This table holds the mean nearest-neighbour distance and density for 17 crystals that contain nitrogen. None of it is measured: the numbers were computed with LDA, using SIESTA. The mean atomic mass is not a calculated result. It follows directly from the formula.

| crystal | mean nearest-neighbour distance (Å) | density (g/cm³) | mean atomic mass (u) |
|---|---|---|---|
| Ta3Nb3P4N2 (P1) | 2.369 | 9.80 | 81 |
| ScInN2 (R3m) | 2.089 | 5.35 | 47 |
| B3PN2 (C2/m) | 1.510 | 2.43 | 15 |
| TaNb2V3N6 (P31m) | 1.887 | 7.30 | 50 |
| Al2In4Sb4PN (P-4m2) | 2.532 | 5.36 | 87 |
| In4AsN3 (P-43m) | 2.245 | 6.63 | 72 |
| BeGeN2 (P-6m2) | 1.754 | 4.43 | 27 |
| B3As2N (P3m1) | 1.819 | 4.94 | 33 |
| AlGa2P2N (P3m1) | 2.125 | 3.98 | 40 |
| ScAlN2 (P-4m2) | 1.952 | 3.46 | 25 |
| ZrTa5CN5 (P3m1) | 2.174 | 14.13 | 90 |
| Ga2B3AsN4 (Imm2) | 1.771 | 5.45 | 30 |
| YAl3N4 (C2/m) | 2.027 | 4.80 | 28 |
| VMoN2 (P-6m2) | 2.080 | 8.04 | 44 |
| Ru2N (R-3m) | 2.108 | 11.22 | 72 |
| Al5BN6 (R32) | 1.725 | 3.42 | 19 |
| Sc2Al2InN5 (Imm2) | 2.098 | 5.37 | 33 |

Of all the entries, Al2In4Sb4PN has the largest mean nearest-neighbour distance, at 2.532 Å, and B3PN2 has the smallest, at 1.510 Å. On the whole, the mean nearest-neighbour distance goes up as the mean atomic mass goes up. Expect some exceptions. Take TaNb2V3N6 (mean atomic mass 50 u, mean nearest-neighbour distance 1.887 Å) and Sc2Al2InN5 (mean atomic mass 33 u, mean nearest-neighbour distance 2.098 Å). The first has the higher mean atomic mass, but its mean nearest-neighbour distance is smaller, which goes against the trend. Ga2B3AsN4 and ScAlN2 likewise do not follow the tendency. Although Ga2B3AsN4 has the higher mean atomic mass of the two (30 u versus 25 u), Ga2B3AsN4 has a smaller mean nearest-neighbour distance, with 1.771 Å versus 1.952 Å for ScAlN2.